Using VASP at the PBE level, we computed the maximum zone-centre phonon frequency without LO shift, mean nearest-neighbour distance and density of 16 crystals of space group P3m1. The table collects these results. Unlike the other values, the mean atomic mass needs no calculation beyond the formula.

| crystal | max. phonon at Γ, no LO shift (cm⁻¹) | mean nearest-neighbour distance (Å) | density (g/cm³) | mean atomic mass (u) |
|---|---|---|---|---|
| Ag2AuSb | 147.8 | 2.94 | 10.899 | 134 |
| Hg2SeS | 224.5 | 2.63 | 7.351 | 128 |
| AlInBiAs | 267.8 | 2.68 | 5.678 | 106 |
| CdGeAsN | 655.3 | 2.11 | 5.630 | 68 |
| ZrCdSbN | 698.5 | 2.28 | 5.586 | 85 |
| ZnCd3Te4 | 173.3 | 2.79 | 5.481 | 114 |
| Cd3Se2S | 256.0 | 2.63 | 5.113 | 88 |
| In3As2P | 292.4 | 2.63 | 5.091 | 88 |
| SiSn3 | 311.6 | 2.71 | 4.953 | 96 |
| NbSiC2 | 760.0 | 1.97 | 4.859 | 36 |
| MgCdO2 | 532.7 | 2.05 | 4.816 | 42 |
| Al2GaSb3 | 313.5 | 2.69 | 4.485 | 81 |
| Ba2TeO | 312.9 | 2.79 | 4.295 | 105 |
| K2Cd2SbP | 181.5 | 2.94 | 3.496 | 76 |
| Al2SbP | 401.6 | 2.47 | 3.400 | 52 |
| CaZnCdS3 | 327.8 | 2.49 | 3.387 | 52 |

Of the crystals in the table, NbSiC2 has the highest maximum zone-centre phonon frequency without LO shift, 760.0 cm⁻¹, and Ag2AuSb has the lowest, 147.8 cm⁻¹. Crystals with a higher maximum zone-centre phonon frequency without LO shift mostly have a smaller mean nearest-neighbour distance, although this is a tendency rather than a strict rule. The tendency does not hold for Ba2TeO and Hg2SeS. The maximum zone-centre phonon frequency without LO shift of Ba2TeO is higher, 312.9 cm⁻¹ against 224.5 cm⁻¹, but its mean nearest-neighbour distance, 2.79 Å, is larger than that of Hg2SeS, 2.63 Å. Another case that goes against the trend involves SiSn3 and Cd3Se2S. Although the maximum zone-centre phonon frequency without LO shift of SiSn3 (311.6 cm⁻¹) is higher than that of Cd3Se2S (256.0 cm⁻¹), the mean nearest-neighbour distance of SiSn3 (2.71 Å) is larger than that of Cd3Se2S (2.63 Å).

One should expect PBE to give volumes slightly above the measured ones. The densities are then slightly too low.